Calculated effective hole mass and band gap of crystals that contain aluminium

The following table gives calculated values for 15 crystals that contain aluminium: the effective hole mass and band gap, obtained with r2SCAN in the unnamed code. The structures used here come from an earlier relaxation with PBE. The mean atomic mass is simply worked out from the formula, not obtained from the calculations.

```
crystal        structure  hole mass (mₑ)  mean atomic mass (u)  band gap (eV)
Al2Ga2InSb5          R3m           0.084                  91.7            0.3
YAlIn2N4          I4/mmm           0.550                  50.2            0.5
Al3GaInAs5           R3m           0.213                  64.0            0.8
AlGa2In3N6            Cm           0.317                  49.6            0.9
Al3Ga2InAs6           P1           0.217                  65.4            1.2
Al5Sb2As2P            Cm           0.346                  55.9            1.3
AlInAsP              R3m           0.219                  61.9            1.5
Al3As2P             Imm2           0.294                  43.6            1.8
Al3Ga2As2P3           Cm           0.268                  46.3            1.9
Y2ScAlN4              Cm           0.693                  38.2            2.3
Al3GaIn4O12           R3           3.340                  40.1            2.8
Sc3AlGa2N6            Cm           0.852                  32.1            2.9
Sc2Al3BN6             Cm           2.663                  22.1            3.0
LuYAl2O6          P4/mmm           0.761                  41.4            3.5
LaLuSc2Al4O12       C2/m           1.544                  35.2            4.2
```

As a tendency, a larger effective hole mass goes with a lower mean atomic mass. A few crystals may depart from it. An exception can be seen in YAlIn2N4 and Al3As2P. With an effective hole mass of 0.550 mₑ against 0.294 mₑ, YAlIn2N4 has the larger effective hole mass, and still its mean atomic mass is higher: 50.2 u against 43.6 u for Al3As2P.

Averaged over the 3 crystals that contain oxygen, the effective hole mass comes to 1.882 mₑ, compared with 0.560 mₑ for the rest. With 3.340 mₑ, the effective hole mass of Al3GaIn4O12 is the largest in the table. The effective hole mass of Al2Ga2InSb5, 0.084 mₑ, is the smallest.